# Calculated maximum atomic spin moment and maximum gap near the Fermi level of point defects in crystals that contain oxygen

This step of the workflow collects the maximum atomic spin moment and maximum gap near the Fermi level of 9 point defects in crystals that contain oxygen, each calculated with HSE06@PBE using GPAW. Before these calculations, the structures had been relaxed with a different method, LDA.

| crystal | crystal structure | defect | max. spin moment of an atom (μB) | max. gap near the Fermi level (eV) |
|---|---|---|---|---|
| SiGeN2O | Cm | N vacancy (next to 2 Ge and 1 Si), cell of 29 atoms | 0.119 | 1.9 |
| Si2N2O | Cmc2_1 | Cl-doped, cell of 30 atoms | 0.167 | 4.5 |
| LaYO3 | P-3m1 | N-doped, cell of 30 atoms | 0.215 | 3.5 |
| ZrO2 | P4_2/nmc | P-doped, cell of 24 atoms | 0.219 | 1.8 |
| Zr3HfO8 | Pmm2 | N-doped, cell of 24 atoms | 0.228 | 3.1 |
| Li2Si2O5 | Ccc2 | N-doped, cell of 36 atoms | 0.258 | 3.8 |
| Si3SnO8 | Cmmm | 12.5% N | 0.269 | 3.0 |
| MgZnO2 | P-4m2 | Ag-doped, cell of 32 atoms | 0.323 | 1.8 |
| LaYTa2O8 | P2 | W-doped, cell of 24 atoms | 0.616 | 3.5 |

Knowing the maximum gap near the Fermi level of a crystal in this set says little about its maximum atomic spin moment.